Using FLEUR MaX-R8.1, the band gaps of 18 crystals that contain aluminium were calculated with PBEsol. The results are tabulated below. The geometries used here were obtained from an earlier relaxation with LDA. The mean atomic mass is derived from the chemical formula rather than from the calculations.

| crystal | structure | mean atomic mass (u) | band gap (eV) |
|---|---|---|---|
| AlCuPt2 | P4/mmm | 120 | 0.000 |
| Al3Sb3As5P | P3m1 | 71 | 0.000 |
| Al3CoAu | P3m1 | 67 | 0.000 |
| Al5GaPN5 | P3m1 | 25 | 0.000 |
| Er2Al3Cu | R-3m | 80 | 0.000 |
| CsZn2Al2 | I4/mmm | 64 | 0.000 |
| Al6Co2Ni | P-3m1 | 38 | 0.000 |
| AlRu | CsCl type | 64 | 0.000 |
| Al2SbAs | R3m | 63 | 0.492 |
| Al3In3As5P | P3m1 | 69 | 0.592 |
| AlAuO2 | R-3m | 64 | 0.719 |
| AlGaIn2N4 | Pm | 48 | 0.851 |
| Sc3AlIn2N6 | C2/m | 40 | 0.884 |
| AlGa2P3 | P3m1 | 43 | 1.409 |
| AlCuO2 | R-3m | 31 | 2.070 |
| ZnAl2O4 | spinel | 26 | 4.173 |
| Al2O3 | C2/m | 20 | 4.740 |
| AlN | NiAs type | 20 | 4.899 |

Where the mean atomic mass is higher, the band gap is usually smaller. Not all crystals follow this pattern. For AlAuO2, the mean atomic mass is 64 u and thus higher than the 25 u of Al5GaPN5, while the band gap of AlAuO2 (0.719 eV) is larger than that of Al5GaPN5 (0.000 eV). A mean band gap of 2.925 eV is found for the 4 crystals that contain oxygen. For the others, the mean is 0.652 eV.

Calculations with PBEsol usually give band gaps smaller than measured ones.